The numbers below are calculated, not measured: ionisation energy, band gap and electron affinity for 9 films with (11-20) faces, obtained with PBE in VASP 6.6.1. Before these calculations, the structures had been relaxed with a different method, PBEsol.

| crystal | crystal structure | film | ionisation energy (eV) | band gap (eV) | electron affinity (eV) |
|---|---|---|---|---|---|
| BaHfN2(11-20) | R3m | 3.6 Å | 3.146 | 1.0 | 2.131 |
| MgO2(11-20) | R-3m | 7.9 Å | 4.490 | 2.3 | 2.225 |
| Ge3Sn(11-20) | P3m1 | 8.3 Å, H-capped | 4.622 | 1.2 | 3.468 |
| AlInTeC(11-20) | R3m | 5.8 Å | 4.662 | 0.4 | 4.287 |
| Pb2TeSe(11-20) | R-3m | 8.9 Å | 4.698 | 0.9 | 3.754 |
| GaInSb2(11-20) | P3m1 | 4.4 Å | 5.014 | 1.3 | 3.737 |
| Cd2TeSe(11-20) | R3m | 4.5 Å | 5.485 | 1.9 | 3.536 |
| NaNbO3(11-20) | R3c | 11.0 Å | 6.462 | 2.5 | 3.930 |
| CdSnO3(11-20) | R-3 | 11.0 Å | 6.816 | 1.1 | 5.677 |

Looking down the columns, crystals with a higher ionisation energy usually also show a larger electron affinity. Compare Cd2TeSe(11-20) with AlInTeC(11-20). Although Cd2TeSe(11-20) has the higher ionisation energy, 5.485 eV against 4.662 eV, its electron affinity of 3.536 eV is smaller than that of AlInTeC(11-20), 4.287 eV. The ionisation energy ranges from 3.146 eV for BaHfN2(11-20) up to 6.816 eV for CdSnO3(11-20).